## Formation energy, longitudinal speed of sound, Poisson's ratio and Debye temperature computed for a set of crystals that contain lanthanum

Each of the 8 crystals that contain lanthanum in the table was calculated with PBEsol in VASP 6.6.1, and the table gives the resulting formation energy, longitudinal speed of sound, Poisson's ratio and Debye temperature.

| crystal | structure | formation energy (eV/atom) | longitudinal speed of sound (km/s) | Poisson's ratio | elastic Debye temperature (K) |
|---|---|---|---|---|---|
| LaHg | CsCl type | −0.552 | 2.85 | 0.368 | 143.42 |
| LaPd2Ge2 | I4/mmm | −0.886 | 4.50 | 0.338 | 279.15 |
| LaGaO3 | Imma | −2.812 | 6.14 | 0.323 | 461.23 |
| La4SeS3 | Pm-3m | −2.174 | 4.87 | 0.292 | 299.20 |
| LaH2 | fluorite | −0.677 | 4.56 | 0.287 | 339.01 |
| La4P3Se | Pm-3m | −1.727 | 5.02 | 0.258 | 317.11 |
| La4P3S | Pm-3m | −1.779 | 5.21 | 0.257 | 332.08 |
| LaY2N3 | P-3m1 | −1.696 | 6.76 | 0.228 | 530.67 |

In formation energy, the table spans from LaGaO3, at −2.812 eV/atom, up to LaHg, at −0.552 eV/atom. Crystals with a higher formation energy tend to have a lower longitudinal speed of sound, though not in every case. The tendency does not hold for LaY2N3 and La4SeS3. Although the formation energy of LaY2N3 is higher (−1.696 eV/atom compared with −2.174 eV/atom), its longitudinal speed of sound of 6.76 km/s is higher than the 4.87 km/s of La4SeS3.